**Calculated density of states near the Fermi level and degree of spin polarisation near the Fermi level of crystals that contain cobalt**

For 15 crystals that contain cobalt, the table gives the density of states near the Fermi level and degree of spin polarisation near the Fermi level as obtained from PBEsol calculations carried out with GPAW. Before these calculations, the structures were relaxed with a different method, PBE. The mean atomic mass in the table is not a result of the calculations but follows directly from the chemical formula.

<table>
<tr><th>crystal</th><th>mean atomic mass (u)</th><th>DOS within 0.2 eV of the Fermi level (states/eV per atom)</th><th>degree of spin polarisation (%)</th></tr>
<tr><td>Fe3CoB4 (Pm)</td><td>34</td><td>0.702</td><td>72.57</td></tr>
<tr><td>InCoO3 (P6_3/mmc)</td><td>44</td><td>0.608</td><td>81.27</td></tr>
<tr><td>CoNiSiGe (P4mm)</td><td>55</td><td>0.588</td><td>32.27</td></tr>
<tr><td>Fe3Co2Ni (P4/mmm)</td><td>57</td><td>1.064</td><td>70.47</td></tr>
<tr><td>Mn2Co3Ni3 (P-4m2)</td><td>58</td><td>1.439</td><td>20.44</td></tr>
<tr><td>MnFeCo3Ni3 (P4mm)</td><td>58</td><td>1.083</td><td>21.75</td></tr>
<tr><td>FeCoNi2 (I-4m2)</td><td>58</td><td>1.067</td><td>67.57</td></tr>
<tr><td>FeCo3 (Pmm2)</td><td>58</td><td>1.128</td><td>64.80</td></tr>
<tr><td>MnCo4Ni3 (P-4m2)</td><td>58</td><td>1.128</td><td>39.39</td></tr>
<tr><td>FeCo7 (Cmm2)</td><td>59</td><td>0.875</td><td>62.27</td></tr>
<tr><td>Co2PbCO (Fmmm)</td><td>71</td><td>0.505</td><td>0.45</td></tr>
<tr><td>Fe4CoNi4Pt (Pm)</td><td>71</td><td>0.791</td><td>52.38</td></tr>
<tr><td>CoNiRu2 (Pmmm)</td><td>80</td><td>1.307</td><td>5.19</td></tr>
<tr><td>LaMnCo (Imma)</td><td>84</td><td>0.897</td><td>7.66</td></tr>
<tr><td>CoAgW2 (Pmmm)</td><td>134</td><td>0.953</td><td>18.10</td></tr>
</table>

The highest degree of spin polarisation near the Fermi level in the table belongs to InCoO3 (81.27 %), the lowest to Co2PbCO (0.45 %). Crystals with a higher degree of spin polarisation near the Fermi level tend to have a lower mean atomic mass, although the trend is not without exceptions. FeCoNi2 and CoNiSiGe go against this trend. FeCoNi2 has the higher degree of spin polarisation near the Fermi level of the two (67.57 % against 32.27 %), yet its mean atomic mass, 58 u, is higher than that of CoNiSiGe, 55 u. The mean degree of spin polarisation near the Fermi level is 58.83 % for the 7 crystals that contain iron and 25.60 % for all other crystals in the table. We should keep in mind that such calculations do not show whether every one of these crystals can be made. Some are known only on paper.